We calculate the density, Fermi velocity and formation energy of 16 crystals of two elements with TM, using VASP 6.6.1, and collect the results in the table below.

| crystal | structure | density (g/cm³) | mean Fermi velocity (×10⁵ m/s) | formation energy (eV/atom) |
|---|---|---|---|---|
| TaPt | Pmma | 19.48 | 4.0 | -0.60 |
| NbPt | Pmma | 14.94 | 4.1 | -0.64 |
| PtBi | NiAs type | 14.82 | 8.9 | -0.23 |
| HfPd3 | Cu3Au type | 13.29 | 3.5 | -0.85 |
| V2W | I4/mmm | 11.23 | 4.1 | -0.05 |
| NbPd2 | I4/mmm | 10.77 | 3.3 | -0.36 |
| Cu3Rh | Cmmm | 10.11 | 3.9 | 0.04 |
| AlPd3 | Cu3Au type | 10.01 | 3.5 | -0.58 |
| HfBe2 | P6/mmm | 8.49 | 5.2 | -0.19 |
| MnSn2 | P4/mmm | 7.53 | 5.6 | 0.05 |
| MnCd2 | P4/mmm | 7.26 | 6.0 | 0.34 |
| SnSb | rock salt | 7.20 | 13.9 | -0.07 |
| TiSi | NiAs type | 4.31 | 5.1 | -0.64 |
| Al2Cu | antifluorite | 4.20 | 11.3 | -0.09 |
| BP | NiAs type | 3.49 | 10.6 | 0.70 |
| BP | WC type | 3.47 | 14.6 | 0.81 |

In most cases, the crystal with the higher density has the lower Fermi velocity. Compared with AlPd3, PtBi has a higher density (14.82 g/cm³ against 10.01 g/cm³) but a higher Fermi velocity (8.9 ×10⁵ m/s against 3.5 ×10⁵ m/s), contrary to the trend. TaPt and NbPd2 form a further counterexample. Although TaPt has the higher density (19.48 g/cm³ versus 10.77 g/cm³), it has a higher Fermi velocity, with 4.0 ×10⁵ m/s against 3.3 ×10⁵ m/s for NbPd2. TaPt has the highest density in the table (19.48 g/cm³), and BP (WC type) has the lowest density (3.47 g/cm³).